Computed maximum atomic spin moment and maximum gap near the Fermi level of point defects in crystals that contain boron

Calculations with VASP 6.6.1 at the HSE06 level supply the maximum atomic spin moment and maximum gap near the Fermi level of the 8 point defects in crystals that contain boron assembled in the table. All crystals were first relaxed at the r2SCAN level, and these structures were then used throughout.

```
crystal	crystal structure	defect	max. spin moment of an atom (μB)	max. gap near the Fermi level (eV)
CrBO3	R-3c	P-doped, cell of 40 atoms	2.95	2.5
RhBO3	R-3c	Ru-doped, cell of 40 atoms	0.86	2.4
BSbO4	I-4	B vacancy, cell of 23 atoms	0.61	1.0
GaBN2	P3m1	B vacancy, cell of 35 atoms	0.53	2.8
B6O	R-3m	25% N	0.42	1.5
B	R-3m	Be-doped, cell of 48 atoms	0.31	1.1
Al3B5N8	Cm	Ge-doped, cell of 32 atoms	0.19	2.1
AlBN2	P-4m2	Pb-doped, cell of 32 atoms	0.16	2.6
```

Of the crystals in the table, P-doped CrBO3 has the largest maximum atomic spin moment, at 2.95 μB, while Pb-doped AlBN2 has the smallest, at 0.16 μB. Across the table, the maximum gap near the Fermi level and the maximum atomic spin moment appear largely unrelated. A mean maximum atomic spin moment of 1.21 μB is found for the 4 crystals that contain oxygen, whereas the others reach an average of 0.30 μB.